The table below lists the density of states near the Fermi level, change in volume per atom and distance to the site's neighbours of 10 point defects in crystals that contain oxygen, all calculated with PBEsol in VASP.

```
crystal,crystal structure,defect,DOS within 0.4 eV of the Fermi level (states/eV per atom),change in volume (%),mean distance to neighbours (Å)
TiRuPb2O6,I4/m,8.33% F,0.34,2.2,2.12
HfNbO4,P-4m2,"In-doped, cell of 24 atoms",0.23,3.7,2.37
BaMoO3,Cmmm,"16.7% Sc, +2% biaxial strain in the (110) plane",0.34,0.9,2.10
Ba2YCu3O7,Pmmm,14.3% N,0.56,0.4,1.89
LiInO,P4/mmm,"Hg-doped, cell of 24 atoms",0.18,0.3,2.53
MgNi2O4,I4_1/a,25% Mn,0.35,1.2,1.90
GeFe2O4,spinel,"In-doped, cell of 28 atoms",0.46,3.1,2.04
Ba2NbFeO6,P4/mmm,4.17% Cl,0.21,4.4,2.40
SrLaCuO4,I4mm,5% N,0.30,-0.1,2.14
ReO3,ReO3 type,"V-doped, cell of 32 atoms",0.23,-1.0,1.88
```

In general, a larger distance to the site's neighbours goes along with a lower density of states near the Fermi level in this set. This is not without exceptions. TiRuPb2O6 with 8.33% F, whose distance to the site's neighbours of 2.12 Å is larger than that of V-doped ReO3 (1.88 Å), has a density of states near the Fermi level of 0.34 states/eV per atom, which is higher than the 0.23 states/eV per atom of V-doped ReO3. At one end of the range stands Ba2YCu3O7 with 14.3% N, whose density of states near the Fermi level of 0.56 states/eV per atom is the highest in the table, and at the other end Hg-doped LiInO, with 0.18 states/eV per atom. Although the distance to the site's neighbours of Ba2YCu3O7 with 14.3% N (1.89 Å) is almost equal to that of V-doped ReO3 (1.88 Å), their densities of states near the Fermi level differ markedly, at 0.56 states/eV per atom and 0.23 states/eV per atom.